Calculated maximum gap near the Fermi level and defect formation energy for point defects in crystals that contain selenium

This table covers 8 point defects in crystals that contain selenium. Its columns hold the maximum gap near the Fermi level and defect formation energy, which we obtain from r2SCAN calculations in VASP.

```
crystal	crystal structure	defect	max. gap near the Fermi level (eV)	defect formation energy (eV)
Zn2SeS	P3m1	S-on-Se antisite (site 1 of 2), cell of 32 atoms	2.09	-0.287
InAgSe2	I-42d	Ag-on-In antisite, cell of 32 atoms	0.36	2.496
Mg2BeSeS2	P3m1	Se-on-S antisite (next to 3 Be and 1 Mg), cell of 24 atoms	3.06	0.127
Ga2SeS	–	S-on-Se antisite, sheet, cell of 36 atoms	2.64	-0.250
SrAgBiSe3	P2_1/m	Se vacancy (next to 1 Ag, 2 Bi and 3 Sr), cell of 23 atoms	1.37	2.075
GaSb3Te2Se4	–	Sb vacancy (site 2 of 3), sheet, cell of 19 atoms	0.96	1.081
Cd3Hg2Se2S3	R3m	Hg-on-Se antisite (next to 4 Hg), cell of 40 atoms	0.68	2.016
MgPbTeSe	R3m	Te-on-Pb antisite, cell of 28 atoms	0.70	2.140
```

Of all entries, the Ag-on-In antisite in InAgSe2 shows the highest defect formation energy (2.496 eV), while the S-on-Se antisite in Zn2SeS shows the lowest defect formation energy (-0.287 eV). Where the maximum gap near the Fermi level is larger, the defect formation energy tends to be lower. Compare the Se-on-S antisite in Mg2BeSeS2 and the S-on-Se antisite in Zn2SeS. The maximum gap near the Fermi level of the Se-on-S antisite in Mg2BeSeS2 is larger, 3.06 eV against 2.09 eV, but its defect formation energy is higher: 0.127 eV against -0.287 eV. All defects here carry no charge. We compute their energies for atoms exchanged with the pure elements.